Table of estimated Vickers hardness, minimum direct gap and elastic constant C12 for crystals of two elements

For 6 crystals of two elements, we calculated the estimated Vickers hardness, minimum direct gap and elastic constant C12 with r2SCAN, using VASP 6.6.1. The results are collected in the table.

<table>
<tr><th>crystal</th><th>structure</th><th>estimated Vickers hardness (GPa)</th><th>minimum direct gap (eV)</th><th>C12 (GPa)</th></tr>
<tr><td>GeC</td><td>wurtzite</td><td>24.50</td><td>3.258</td><td>91.16</td></tr>
<tr><td>BSb</td><td>zinc blende</td><td>13.73</td><td>2.829</td><td>58.10</td></tr>
<tr><td>Si7Sn</td><td>I-42m</td><td>9.18</td><td>0.817</td><td>56.71</td></tr>
<tr><td>Si7Sn</td><td>P-43m</td><td>9.09</td><td>0.391</td><td>56.38</td></tr>
<tr><td>InP</td><td>wurtzite</td><td>5.18</td><td>1.111</td><td>48.95</td></tr>
<tr><td>AlSb</td><td>Pa-3</td><td>5.61</td><td>0.318</td><td>30.98</td></tr>
</table>

Crystals with a larger minimum direct gap tend to have a higher elastic constant C12 as well. Not every pair fits. Take InP (minimum direct gap 1.111 eV, elastic constant C12 48.95 GPa) and Si7Sn (I-42m) (minimum direct gap 0.817 eV, elastic constant C12 56.71 GPa): InP has the larger minimum direct gap, yet its elastic constant C12 is lower. Of all crystals in the table, GeC has the largest minimum direct gap (3.258 eV), and AlSb has the smallest minimum direct gap (0.318 eV).